**Crystals of space group C2/m: calculated band gaps**

Using HSE06@PBE as implemented in GPAW, we computed the band gaps of 11 crystals of space group C2/m. The table below summarizes these values. The crystal structures used here had been relaxed beforehand with a different method, PBEsol. The mean atomic mass in the table is not a calculated result, but follows directly from the chemical formula.

```
crystal      band gap (eV)  mean atomic mass (u)
Pb3Te2Se             0.835                 159.3
Pb5TeSe4             0.631                 147.9
Cs6RbKI4Br4          4.835                 109.3
Rb2CaHfSe4           1.936                  88.2
AgBiO2               2.231                  87.2
Ge8Te4Se3S           0.390                  85.0
BaZrAg2O4            3.386                  63.5
Zn2As2O7             3.953                  35.7
Sr2SiCN4             2.660                  33.9
Na2AlGaO4            5.538                  25.8
KNa2N9               5.398                  17.6
```

Among these crystals, Na2AlGaO4 has the largest band gap at 5.538 eV, while Ge8Te4Se3S has the smallest at 0.390 eV. There is a broad tendency for the mean atomic mass to be lower in crystals whose band gap is larger. The trend does not hold for Cs6RbKI4Br4 and Ge8Te4Se3S. Although the band gap of Cs6RbKI4Br4, 4.835 eV, is larger than that of Ge8Te4Se3S, 0.390 eV, its mean atomic mass is higher, at 109.3 u against 85.0 u. For the 3 crystals that contain tellurium, the mean band gap comes to 0.619 eV, against 3.742 eV for all others.